### Calculated effective electron mass and band gap of crystals of four elements

This table covers 16 crystals of four elements. The columns give effective electron mass and band gap, calculated with LDA in GPAW. These calculations start from structures relaxed with another method, PBE. The mean atomic mass follows directly from the formula. It was not calculated.

```json
[
  {"crystal": "Li8TiGeO8", "structure": "Amm2", "electron mass (mₑ)": 0.921, "mean atomic mass (u)": 16.9, "band gap (eV)": 4.35},
  {"crystal": "Sc2SiGeO7", "structure": "Cm", "electron mass (mₑ)": 2.224, "mean atomic mass (u)": 27.5, "band gap (eV)": 4.23},
  {"crystal": "NaLi2Cu3Cl6", "structure": "P31m", "electron mass (mₑ)": 0.305, "mean atomic mass (u)": 36.7, "band gap (eV)": 0.79},
  {"crystal": "AlGa2InO6", "structure": "Cm", "electron mass (mₑ)": 0.217, "mean atomic mass (u)": 37.7, "band gap (eV)": 1.48},
  {"crystal": "SiGe2PbO8", "structure": "P2", "electron mass (mₑ)": 0.166, "mean atomic mass (u)": 42.4, "band gap (eV)": 0.77},
  {"crystal": "ZrSiGeS6", "structure": "P2", "electron mass (mₑ)": 0.994, "mean atomic mass (u)": 42.7, "band gap (eV)": 1.27},
  {"crystal": "Mg2AlIn3S8", "structure": "R-3m", "electron mass (mₑ)": 0.380, "mean atomic mass (u)": 48.3, "band gap (eV)": 1.43},
  {"crystal": "Hf4Te3SO20", "structure": "Pm", "electron mass (mₑ)": 0.846, "mean atomic mass (u)": 51.7, "band gap (eV)": 1.47},
  {"crystal": "Ba2SrSn3O9", "structure": "P-3m1", "electron mass (mₑ)": 0.133, "mean atomic mass (u)": 57.5, "band gap (eV)": 0.39},
  {"crystal": "Zr2SnPbO6", "structure": "Pmm2", "electron mass (mₑ)": 0.363, "mean atomic mass (u)": 60.4, "band gap (eV)": 1.58},
  {"crystal": "TaCu3SeS3", "structure": "R3m", "electron mass (mₑ)": 1.090, "mean atomic mass (u)": 68.3, "band gap (eV)": 1.73},
  {"crystal": "AlGaCu2Te4", "structure": "I-4", "electron mass (mₑ)": 0.048, "mean atomic mass (u)": 91.8, "band gap (eV)": 0.39},
  {"crystal": "GaAuGeSe4", "structure": "I-4", "electron mass (mₑ)": 0.066, "mean atomic mass (u)": 93.6, "band gap (eV)": 0.42},
  {"crystal": "RbKAu6S4", "structure": "Cm", "electron mass (mₑ)": 0.348, "mean atomic mass (u)": 119.6, "band gap (eV)": 1.12},
  {"crystal": "ZnPbTeSe", "structure": "P3m1", "electron mass (mₑ)": 0.315, "mean atomic mass (u)": 119.8, "band gap (eV)": 0.56},
  {"crystal": "Rb2HgPdI6", "structure": "I4/mmm", "electron mass (mₑ)": 0.401, "mean atomic mass (u)": 123.9, "band gap (eV)": 0.77}
]
```

The effective electron mass is largest for Sc2SiGeO7 (2.224 mₑ) and smallest for AlGaCu2Te4 (0.048 mₑ). Where the band gap is larger, the effective electron mass is mostly larger too. Compare AlGa2InO6 and Rb2HgPdI6. For AlGa2InO6, the band gap is 1.48 eV, for Rb2HgPdI6 it is 0.77 eV. So the band gap of AlGa2InO6 is larger. But the effective electron mass of AlGa2InO6, 0.217 mₑ, is smaller than that of Rb2HgPdI6, 0.401 mₑ. Of the crystals in the table, 3 contain silicon. Mean effective electron mass of this group: 1.128 mₑ. Mean effective electron mass of the others: 0.418 mₑ.

Band gaps calculated with LDA are usually smaller than measured ones.